# Crystals with the Heusler structure: calculated Fermi velocity, net spin moment per atom and degree of spin polarisation near the Fermi level

Using VASP 6.6.1 at the TPSS level, I obtained the Fermi velocity, net spin moment per atom and degree of spin polarisation near the Fermi level for 6 crystals with the Heusler structure, as tabulated below. All structures were relaxed with PBE prior to the calculations reported here.

| crystal | mean Fermi velocity (×10⁵ m/s) | net moment per atom (μB) | degree of spin polarisation (%) |
|---|---|---|---|
| CrCo2Si | 2.215 | 1.000 | 100.00 |
| MnCo2Si | 5.143 | 1.250 | 99.96 |
| VCo2Si | 2.243 | 0.749 | 92.80 |
| VNi2Sn | 1.993 | 0.149 | 48.57 |
| Co2RuSi | 3.484 | 1.039 | 40.62 |
| MnNi2Sn | 4.715 | 1.037 | 24.91 |

MnCo2Si shows the highest Fermi velocity in the table, 5.143 ×10⁵ m/s, while VNi2Sn shows the lowest, 1.993 ×10⁵ m/s. Crystals with a higher Fermi velocity tend to have a larger net spin moment per atom as well. Compare VCo2Si and CrCo2Si. The Fermi velocity of VCo2Si is higher (2.243 ×10⁵ m/s against 2.215 ×10⁵ m/s), but its net spin moment per atom is smaller (0.749 μB against 1.000 μB), contrary to the tendency.